The table lists the substitution energy and change in volume per atom of 14 point defects in crystals that contain silicon. All values were calculated with PET-MAD-S 1.6 in UPET.

```json
[
  {"crystal": "SiGe2SnO8", "crystal structure": "C2/m", "defect": "Ga-doped, cell of 48 atoms", "substitution energy (eV)": 0.378, "change in volume (%)": -0.916},
  {"crystal": "Si7Ge", "crystal structure": "Pm", "defect": "P-doped, cell of 32 atoms", "substitution energy (eV)": -0.043, "change in volume (%)": -0.612},
  {"crystal": "Si9Ge", "crystal structure": "I-4", "defect": "As-doped, cell of 40 atoms", "substitution energy (eV)": 0.070, "change in volume (%)": -0.137},
  {"crystal": "WSiGe", "crystal structure": "I4mm", "defect": "Ga-doped, cell of 27 atoms", "substitution energy (eV)": -0.310, "change in volume (%)": -0.083},
  {"crystal": "Si", "crystal structure": "diamond", "defect": "As-doped, cell of 54 atoms", "substitution energy (eV)": 0.016, "change in volume (%)": 0.088},
  {"crystal": "ZrTiSi2", "crystal structure": "Pmn2_1", "defect": "Ge-doped, cell of 32 atoms", "substitution energy (eV)": 0.349, "change in volume (%)": 0.435},
  {"crystal": "SiGeSn2O8", "crystal structure": "Imm2", "defect": "In-doped, cell of 48 atoms", "substitution energy (eV)": 1.810, "change in volume (%)": 0.944},
  {"crystal": "NbReSi", "crystal structure": "P-62m", "defect": "Ge-doped, cell of 27 atoms", "substitution energy (eV)": 0.907, "change in volume (%)": 1.009},
  {"crystal": "WSiC2", "crystal structure": "P3m1", "defect": "Al-doped, cell of 32 atoms", "substitution energy (eV)": 0.502, "change in volume (%)": 1.039},
  {"crystal": "Zn2Si2As3P", "crystal structure": "C2", "defect": "Ge-doped, cell of 32 atoms", "substitution energy (eV)": 1.409, "change in volume (%)": 1.134},
  {"crystal": "NiSi", "crystal structure": "P2_13", "defect": "As-doped, cell of 32 atoms", "substitution energy (eV)": 1.323, "change in volume (%)": 1.769},
  {"crystal": "KLaSiS4", "crystal structure": "P2_1/m", "defect": "Ba-doped, cell of 28 atoms", "substitution energy (eV)": 1.705, "change in volume (%)": 2.489},
  {"crystal": "HfPtSi2", "crystal structure": "Pmn2_1", "defect": "As-doped, cell of 32 atoms", "substitution energy (eV)": 0.903, "change in volume (%)": 2.788},
  {"crystal": "Li2CdSiGe2", "crystal structure": "R3m", "defect": "Pb-doped, cell of 24 atoms", "substitution energy (eV)": 2.205, "change in volume (%)": 6.160}
]
```

The change in volume per atom and the substitution energy tend to rise together. There may be exceptions. The tendency does not hold for As-doped HfPtSi2 and In-doped SiGeSn2O8. The change in volume per atom of As-doped HfPtSi2 is 2.788 %, that of In-doped SiGeSn2O8 is 0.944 %. The substitution energy of As-doped HfPtSi2 is 0.903 eV, that of In-doped SiGeSn2O8 is 1.810 eV, so it is lower for As-doped HfPtSi2. Ga-doped WSiGe and Ga-doped SiGe2SnO8 are another exception. Ga-doped WSiGe has the larger change in volume per atom, with -0.083 % against -0.916 %. Yet its substitution energy of -0.310 eV is lower than that of Ga-doped SiGe2SnO8, which is 0.378 eV.